### Results for crystals that contain germanium: minimum direct gaps

The table below lists the minimum direct gaps of 12 crystals that contain germanium, as they were calculated with PBE in SIESTA. The calculations started from structures that had already been relaxed with r2SCAN. The column with the mean atomic mass did not come from the calculations but from the formulas.

```
crystal	structure	minimum direct gap (eV)	mean atomic mass (u)
Sc2GeTe4	I-4m2	0.2	96
Si3Ge5	P3m1	0.5	56
Y2GeTe4	I-4m2	0.6	109
ZrGeO4	Cmmm	1.2	38
MgGe2SnN4	Cm	1.5	43
HfGe5N8	I-4	1.5	47
GeO2	rutile	1.5	35
HfSi2GeO8	Pmmm	1.6	36
TiGe3O8	C2/m	1.8	33
Si2GeSnO8	Imm2	2.6	31
Si3Ge3N8	Pm	3.6	30
Mg2HfGeO6	R3	4.3	40
```

As a tendency, the mean atomic mass decreased across the table as the minimum direct gap increased. One exception was Mg2HfGeO6: its minimum direct gap was larger than that of GeO2 (4.3 eV against 1.5 eV), yet its mean atomic mass, 40 u, was higher than the 35 u of GeO2. The largest minimum direct gap in the table was that of Mg2HfGeO6, 4.3 eV, and the smallest was that of Sc2GeTe4, 0.2 eV.